# Crystals of space group I-42m: densities of states near the Fermi level

The densities of states near the Fermi level below were calculated for 8 crystals of space group I-42m with r2SCAN, using VASP. The structures used here were relaxed with PBE in advance. Mean atomic masses are fixed by the formulas and need no calculation.

```
crystal     mean atomic mass (u)  DOS within 0.2 eV of the Fermi level (states/eV per atom)
BaRu2PbO6                  64.27                                                      0.278
CaRu2PbO6                  54.54                                                      0.319
CoCu2SiTe4                 90.56                                                      0.212
SrRu2PbO6                  59.30                                                      0.291
Cu2GeO4                    37.67                                                      0.445
Ge7Pb                      89.45                                                      0.031
BaCaTa2O6                  63.53                                                      0.246
CaTa2PbO6                  70.52                                                      0.344
```

Density of states near the Fermi level ranges from 0.031 states/eV per atom for Ge7Pb to 0.445 states/eV per atom for Cu2GeO4. By and large, the crystals with the higher density of states near the Fermi level are those with the lower mean atomic mass. CaTa2PbO6 and SrRu2PbO6 break the pattern. The density of states near the Fermi level of CaTa2PbO6 is higher (0.344 states/eV per atom against 0.291 states/eV per atom), but its mean atomic mass is higher (70.52 u against 59.30 u). Replacing one element by its heavier group neighbours lowers the density of states near the Fermi level each time: CaRu2PbO6 0.319 states/eV per atom, SrRu2PbO6 0.291 states/eV per atom, BaRu2PbO6 0.278 states/eV per atom.